## Volume per atom and longitudinal speed of sound of crystals that contain gallium

What follows are calculated volume per atom and longitudinal speed of sound for 6 crystals that contain gallium. I did the calculations in GPAW 26.7.0 at the r2SCAN level.

```
crystal          structure  volume per atom (Å³)  longitudinal speed of sound (km/s)
Al3GaRu2                C2                  13.8                               6.861
LiGaSi        half-Heusler                  17.0                               6.264
GaAgHg2Se2S2          Fmm2                  25.6                               3.466
Ga2TeSeS                Cc                  27.5                               3.506
NaGa2TlTe4            I422                  30.2                               2.701
GaAgHg2Te4             I-4                  33.0                               3.049
```

Al3GaRu2 comes out on top in longitudinal speed of sound at 6.861 km/s, while NaGa2TlTe4 sits at the bottom with 2.701 km/s. As far as I can see, volume per atom tends to drop as longitudinal speed of sound rises in this set. An exception I noticed is Ga2TeSeS: its longitudinal speed of sound of 3.506 km/s is above the 3.466 km/s of GaAgHg2Se2S2, but its volume per atom, 27.5 Å³, is larger than the 25.6 Å³ I get for GaAgHg2Se2S2. I averaged the longitudinal speed of sound separately: 3.085 km/s for the 3 crystals that contain tellurium, and 5.530 km/s for the rest.